**Crystals of space group Cm: calculated minimum direct gaps**

The values in the table below are the minimum direct gaps of 6 crystals of space group Cm, calculated with r2SCAN+D3(BJ) using VASP. For the structures, I took the ones previously relaxed with PBE. Unlike the other columns, the mean atomic mass was not calculated but simply taken from the formula.

<table>
<tr><th>crystal</th><th>minimum direct gap (eV)</th><th>mean atomic mass (u)</th></tr>
<tr><td>Bi2Sb2Te3Se3</td><td>0.9</td><td>128.1</td></tr>
<tr><td>Lu4S3O3</td><td>2.3</td><td>84.4</td></tr>
<tr><td>Lu4Se3O3</td><td>2.2</td><td>98.5</td></tr>
<tr><td>Al7InP4N4</td><td>0.8</td><td>30.2</td></tr>
<tr><td>Ga3SbAsP</td><td>0.5</td><td>72.8</td></tr>
<tr><td>Al3Ga5N8</td><td>3.0</td><td>33.9</td></tr>
</table>

The minimum direct gap ranges from 0.5 eV for Ga3SbAsP up to 3.0 eV for Al3Ga5N8. Between the mean atomic mass and the minimum direct gap I can see no clear relation in this table.